**Calculated density of states near the Fermi level and mean nearest-neighbour distance of crystals that contain germanium**

I calculated the density of states near the Fermi level and mean nearest-neighbour distance of 10 crystals that contain germanium with LAK, using VASP 6.6.1, and the values are collected below.

```
crystal,DOS within 0.2 eV of the Fermi level (states/eV per atom),mean nearest-neighbour distance (Å)
HfTaV2Ge2 (P4mm),0.351,2.64
Ge3C (P3m1),0.061,2.17
CaAl2Ge2 (P-3m1),0.042,2.66
SiGeSn2 (R3m),0.134,2.64
ZrTaV2Ge2 (P4mm),0.376,2.64
GeSnSe4 (Cmmm),0.200,2.60
CaNi2Ge2 (I4/mmm),0.620,2.54
TiTaV2Ge2 (P4mm),0.382,2.61
TiGeSe4 (Cmmm),0.246,2.53
TaPtGe (P4/nmm),0.642,2.66
```

The highest density of states near the Fermi level I found is that of TaPtGe (0.642 states/eV per atom). The lowest density of states near the Fermi level is that of CaAl2Ge2 (0.042 states/eV per atom). The mean nearest-neighbour distance and the density of states near the Fermi level do not appear to be related in any clear way here. The series TiTaV2Ge2 0.382 states/eV per atom, ZrTaV2Ge2 0.376 states/eV per atom, HfTaV2Ge2 0.351 states/eV per atom changes a single element down its group, and the density of states near the Fermi level falls step by step.